### Distance to the site's neighbours and change in volume per atom of point defects in crystals that contain phosphorus, calculated values

Calculations with rSCAN in VASP supply the distance to the site's neighbours and change in volume per atom of the 10 point defects in crystals that contain phosphorus shown below.

```
crystal     crystal structure                                            defect  mean distance to neighbours (Å)  change in volume (%)
ZnSnAsP                  Pmm2                        Cd-doped, cell of 32 atoms                           2.5749                   1.5
AlTlAsP                  P3m1                                            25% Sn                           2.8223                   2.2
Al4SbAs2P                Pmm2                        Se-doped, cell of 32 atoms                           2.5609                   0.6
Ga4InAs3P2                R3m                                          16.7% Bi                           2.6978                   3.8
In4Sb3P                 P-43m                                            25% Zn                           2.5963                  -6.2
GaInSbP                  P3m1                                          11.1% Si                           2.5040                  -0.3
MoP                   WC type  25% Se, −0.8% biaxial strain in the (0001) plane                           2.4966                   1.9
Mg3P2                    Ia-3                        As-doped, cell of 40 atoms                           2.6283                   0.5
InP                 rock salt                                            25% Fe                           2.7266                  -3.5
AlGaPN                    R3m                                            25% Mg                           1.9589                  -0.4
```

No clear relation between the change in volume per atom and the distance to the site's neighbours can be discerned in this table. Of the crystals in the table, Ga4InAs3P2 with 16.7% Bi has the largest change in volume per atom, at 3.8 %, and In4Sb3P with 25% Zn the smallest, at -6.2 %.